### Films with (11-20) faces: computed surface energy, ionisation energy and band gap

Using SIESTA with PBE, the surface energy, ionisation energy and band gap were calculated for 8 films with (11-20) faces, and the table below gives the values.

| crystal | crystal structure | film | surface energy (J/m²) | ionisation energy (eV) | band gap (eV) |
|---|---|---|---|---|---|
| GaAlN2(11-20) | P3m1 | 9.5 Å | 2.04 | 5.7 | 2.29 |
| GaAlP2(11-20) | P3m1 | 3.9 Å | 0.65 | 5.7 | 2.11 |
| SnPbSeS(11-20) | R3m | 4.3 Å | 0.19 | 4.6 | 1.42 |
| AlB2SbP2(11-20) | P3m1 | 3.6 Å | 0.64 | 5.2 | 1.27 |
| ScCuTe2(11-20) | P3m1 | 8.5 Å | 0.38 | 4.9 | 1.02 |
| Ga3SbAs2(11-20) | P3m1 | 10.4 Å | 0.49 | 4.6 | 0.78 |
| Ga2SbAs(11-20) | P3m1 | 6.3 Å | 0.43 | 4.9 | 0.57 |
| GaInSbAs(11-20) | P3m1 | 6.6 Å | 0.31 | 4.8 | 0.49 |

Averaged over the 3 crystals that contain aluminium, the ionisation energy is 5.5 eV. For the remaining crystals the mean is 4.8 eV. A tendency can be seen for the ionisation energy to be higher in crystals whose surface energy is higher. For Ga3SbAs2(11-20) and ScCuTe2(11-20) the tendency does not hold. With 0.49 J/m², the surface energy of Ga3SbAs2(11-20) is higher than the 0.38 J/m² of ScCuTe2(11-20), yet its ionisation energy, 4.6 eV, is lower than 4.9 eV.